The following data cover 10 crystals of space group I-4m2. Their minimum direct gaps were calculated with HSE06@PBE, using GPAW. The geometries were taken from an earlier relaxation with PBEsol. Unlike the other values, the mean atomic mass is fixed by the formula and was not calculated.

```
crystal    minimum direct gap (eV)  mean atomic mass (u)
Al2InB5N8                     4.42                    21
Al2InP3                       2.54                    44
LuNbSi2O8                     5.17                    38
Al2InAs3                      1.77                    66
NaLu2AgO4                     4.38                    68
MgZn2O3                       3.23                    34
Hf2SiGeO8                     6.81                    49
SiGeO4                        6.06                    27
Al2InN3                       2.91                    35
Si5Ge                         1.16                    36
```

The values of minimum direct gap span the interval between Si5Ge, with 1.16 eV, and Hf2SiGeO8, with 6.81 eV. In this table the mean atomic mass and the minimum direct gap show no clear relation.

The series Al2InN3 2.91 eV, Al2InP3 2.54 eV, Al2InAs3 1.77 eV, in which one element moves down its group, shows a minimum direct gap that falls at every step. Taking the 5 crystals that contain oxygen separately gives a mean minimum direct gap of 5.13 eV, while the remaining crystals average 2.56 eV.